# Crystals that contain hafnium: density of states near the Fermi level and Fermi velocity

This table holds calculated density of states near the Fermi level and Fermi velocity for 6 crystals that contain hafnium. The method is WC, and the program is Elk 10.4.9. Before these calculations, each structure was relaxed with PBEsol. Unlike the other columns, mean atomic mass is taken from the formula rather than calculated.

| crystal | structure | DOS within 0.2 eV of the Fermi level (states/eV per atom) | mean Fermi velocity (×10⁵ m/s) | mean atomic mass (u) |
|---|---|---|---|---|
| HfNiSn | half-Heusler | 0.798 | 4.69 | 118.6 |
| HfPtSn | half-Heusler | 0.626 | 6.36 | 164.1 |
| HfAlCoRh | P4mm | 0.528 | 3.61 | 91.8 |
| HfNbC2 | P4/mmm | 0.298 | 7.07 | 73.9 |
| HfWC2 | R-3m | 0.279 | 6.15 | 96.6 |
| HfTiC2 | P4/mmm | 0.151 | 5.17 | 62.6 |

Density of states near the Fermi level ranges from 0.151 states/eV per atom for HfTiC2 to 0.798 states/eV per atom for HfNiSn. As density of states near the Fermi level rises, mean atomic mass mostly rises too. HfNiSn and HfPtSn break the pattern. The density of states near the Fermi level of HfNiSn is higher (0.798 states/eV per atom against 0.626 states/eV per atom), but its mean atomic mass is lower (118.6 u against 164.1 u).